## The ionisation energy, band gap, electron affinity and surface energy of films that contain selenium

For 7 films that contain selenium, the ionisation energy, band gap, electron affinity and surface energy were calculated with PBE, using ABINIT. The results are collected in the table that follows.

```
crystal           crystal structure    film  ionisation energy (eV)  band gap (eV)  electron affinity (eV)  surface energy (J/m²)
Hg2SeS(10-10)                P6_3mc   7.5 Å                     5.5          0.404                     5.1                  0.157
Sc2GeTe3Se(010)                Imm2   5.9 Å                     4.7          0.527                     4.2                  0.171
Pb5Te2Se3(100)                 C2/m  12.9 Å                     4.7          0.650                     4.0                  0.327
ZnCdHgSe3(11-20)               P3m1   6.4 Å                     5.6          1.227                     4.3                  0.221
SiSe2(110)                    I-42d   8.5 Å                     6.2          1.856                     4.3                  0.446
Zn3Se2S(11-20)                 P3m1   8.0 Å                     5.8          2.012                     3.8                  0.314
Li4SeS(11-20)                  R-3m   6.2 Å                     5.3          2.944                     2.3                  0.461
```

As a rule, though not without exceptions, the surface energy rises with the band gap. The tendency does not hold everywhere. For ZnCdHgSe3(11-20), the band gap is 1.227 eV, above the 0.650 eV of Pb5Te2Se3(100), but the surface energy of ZnCdHgSe3(11-20), 0.221 J/m², is lower than that of Pb5Te2Se3(100), 0.327 J/m².